Films that contain strontium compared by electron affinity, minimum direct gap and ionisation energy

We report here the electron affinity, minimum direct gap and ionisation energy of 6 films that contain strontium. Each value comes from an LDA calculation run in GPAW 26.7.0. These calculations start from structures that had previously been relaxed with HSE06.

```
crystal          crystal structure    film  electron affinity (eV)  minimum direct gap (eV)  ionisation energy (eV)
SrGeTeO6(11-20)               P312   5.1 Å                    4.07                     2.13                    6.20
SrAlGaSe4(101)              P4/nbm  12.0 Å                    4.16                     1.81                    5.97
Sr2SnO4(110)                  Cmce  13.0 Å                    3.20                     2.44                    5.57
SrAgBiSe3(010)              P2_1/m   6.3 Å                    4.06                     0.96                    5.00
Ba2SrS3(100)                  Immm  11.0 Å                    2.43                     1.58                    4.01
SrZnAsF(100)                P4/nmm   8.1 Å                    2.93                     0.89                    3.82
```

Of all entries, SrZnAsF(100) shows the lowest ionisation energy, 3.82 eV, and SrGeTeO6(11-20) the highest, 6.20 eV. When the crystals are compared pairwise, the one with the higher ionisation energy mostly has the larger electron affinity too. Not every pair follows the rule. For SrGeTeO6(11-20) the ionisation energy is 6.20 eV and for SrAlGaSe4(101) it is 5.97 eV, yet the electron affinity of SrGeTeO6(11-20) (4.07 eV) is smaller than that of SrAlGaSe4(101) (4.16 eV).